Comparing densities of states near the Fermi level across crystals of space group P4mm that contain carbon

The following table covers 7 crystals of space group P4mm that contain carbon. It shows their calculated densities of states near the Fermi level, obtained with LDA in VASP. The atomic positions and cell shapes had already been relaxed with PBE. The present calculations start from those structures. One column needs no calculation at all. The mean atomic mass comes straight from the chemical formula.

```json
[
  {"crystal": "Ti2HgC2", "DOS within 0.2 eV of the Fermi level (states/eV per atom)": 0.30, "mean atomic mass (u)": 64.1},
  {"crystal": "MgNbOs2C4", "DOS within 0.2 eV of the Fermi level (states/eV per atom)": 0.31, "mean atomic mass (u)": 68.2},
  {"crystal": "NaSr2CBr", "DOS within 0.2 eV of the Fermi level (states/eV per atom)": 0.36, "mean atomic mass (u)": 58.0},
  {"crystal": "MgTiOs2C4", "DOS within 0.2 eV of the Fermi level (states/eV per atom)": 0.49, "mean atomic mass (u)": 62.6},
  {"crystal": "MgHfOs2C4", "DOS within 0.2 eV of the Fermi level (states/eV per atom)": 0.50, "mean atomic mass (u)": 78.9},
  {"crystal": "Y3Ti3Al2C2", "DOS within 0.2 eV of the Fermi level (states/eV per atom)": 0.71, "mean atomic mass (u)": 48.8},
  {"crystal": "Ta4CBr", "DOS within 0.2 eV of the Fermi level (states/eV per atom)": 0.77, "mean atomic mass (u)": 136.0}
]
```

The density of states near the Fermi level and the mean atomic mass show no clear relation in this table.